Volume per atom and density of crystals that contain nickel

Here we give the volume per atom and density for 10 crystals that contain nickel. These are calculated values, obtained with PET-OMat-S in UPET. The mean atomic mass is not a calculated result. It follows directly from the chemical formula.

```
crystal               volume per atom (Å³)  density (g/cm³)  mean atomic mass (u)
Ni2PdSb4 (C2/m)                      20.11              8.4                   102
Ni2PdPtGe4 (Pm)                      15.19              9.7                    89
InNi6Bi (Pmm2)                       13.46             10.4                    84
Ni2Ru (antifluorite)                 14.59              8.3                    73
Ni3Mo2P (P6_3/mmc)                   12.02              9.2                    66
NiCu3 (R-3m)                         11.46              9.0                    62
Mn3Ni3Ge2 (Amm2)                     11.82              8.5                    61
Fe2Co2Ni (I4mm)                      11.20              8.6                    58
NiWO4 (P2/c)                         11.21              7.6                    51
ZnNiSi2O6 (C2/c)                     11.25              4.1                    28
```

The volume per atom ranges from 11.20 Å³ for Fe2Co2Ni to 20.11 Å³ for Ni2PdSb4. In this set, a larger volume per atom generally comes with a higher mean atomic mass, although the relation is not strict. Compare ZnNiSi2O6 and Fe2Co2Ni. The volume per atom of ZnNiSi2O6 (11.25 Å³) is larger than that of Fe2Co2Ni (11.20 Å³), but the mean atomic mass of ZnNiSi2O6 (28 u) is lower than that of Fe2Co2Ni (58 u). Fe2Co2Ni and ZnNiSi2O6 have nearly the same volume per atom (11.20 Å³ and 11.25 Å³), but their mean atomic mass differs clearly: 58 u against 28 u.